**A table of films that contain palladium with their work function, net spin moment per atom and density of states near the Fermi level**

The values in the table were not taken from experiment but calculated with r2SCAN in VASP: they gave the work function, net spin moment per atom and density of states near the Fermi level of 8 films that contain palladium. We took the crystal structures as previously relaxed with PBEsol.

| crystal | crystal structure | film | work function (eV) | net moment per atom (μB) | DOS within 0.2 eV of the Fermi level (states/eV per atom) |
|---|---|---|---|---|---|
| NiPd(001) | – | 9 Å, Pd at the surface | 4.7 | 0.589 | 0.87 |
| Ni2Pd(100) | Immm | 6.5 Å | 4.4 | 0.679 | 1.13 |
| FePd3(111) | Cu3Au type | 8.8 Å | 4.9 | 1.084 | 0.61 |
| FeNi2Pd2Pt(100) | C2 | 6.5 Å | 5.1 | 0.996 | 0.87 |
| Ni5Pd(001) | P2/m | 6.1 Å | 4.8 | 0.747 | 1.05 |
| FeNi4Pd2(100) | C2/m | 4.2 Å | 4.6 | 1.051 | 0.94 |
| MnPd(110) | CsCl type | 8.7 Å | 4.4 | 2.294 | 0.48 |
| CoPd(100) | Pmmn | 7.9 Å | 4.4 | 1.181 | 0.86 |

The net spin moment per atom was largest for MnPd(110) and smallest for NiPd(001), with values of 2.294 μB and 0.589 μB. When the crystals were compared by density of states near the Fermi level and by net spin moment per atom, a higher density of states near the Fermi level was mostly matched by a smaller net spin moment per atom. This did not hold for Ni5Pd(001) and NiPd(001). Although the density of states near the Fermi level was higher for Ni5Pd(001) (1.05 states/eV per atom) than for NiPd(001) (0.87 states/eV per atom), the net spin moment per atom of Ni5Pd(001) (0.747 μB) was larger than that of NiPd(001) (0.589 μB). For the 5 entries that contain nickel, the mean net spin moment per atom came to 0.812 μB, whereas the other entries gave 1.520 μB.